Here are 11 crystals that contain tellurium with their volume per atom and shear modulus. The values come from SevenNet-l3i5 calculations run in SevenNet. The mean atomic mass is taken from the formula, not from any of the calculations.

\begin{tabular}{lrrrr}
\hline
crystal & structure & volume per atom (Å³) & shear modulus (GPa) & mean atomic mass (u) \\
\hline
Cd2TeSe & P-4m2 & 33.05 & 12.4 & 108 \\
Cd4TeSeS2 & Cm & 29.47 & 13.7 & 90 \\
MgZnHg2Te4 & I-4 & 34.41 & 13.8 & 125 \\
Mg6Te4SeS & P3 & 31.10 & 14.1 & 64 \\
Ga2CuAgTe2S2 & C2 & 24.98 & 17.0 & 79 \\
Zn3HgTe3S & Pmm2 & 28.75 & 17.7 & 101 \\
Zn3TeSeS & P3m1 & 24.45 & 18.2 & 72 \\
ZnTe & zinc blende & 29.59 & 19.3 & 96 \\
Zn3Te2Se & P6\_3mc & 27.70 & 19.6 & 88 \\
Fe2Te3S & Pm & 19.60 & 35.9 & 88 \\
WTeO6 & P4mm & 14.22 & 111.6 & 51 \\
\hline
\end{tabular}

Broadly, the crystals with a higher shear modulus are the ones with a smaller volume per atom, though there are exceptions. It doesn't hold for ZnTe and Ga2CuAgTe2S2. With 19.3 GPa against 17.0 GPa, ZnTe has the higher shear modulus of the two, yet its volume per atom (29.59 Å³) is larger than that of Ga2CuAgTe2S2 (24.98 Å³). Of all the crystals listed, WTeO6 has the highest shear modulus and Cd2TeSe the lowest shear modulus: 111.6 GPa and 12.4 GPa, respectively.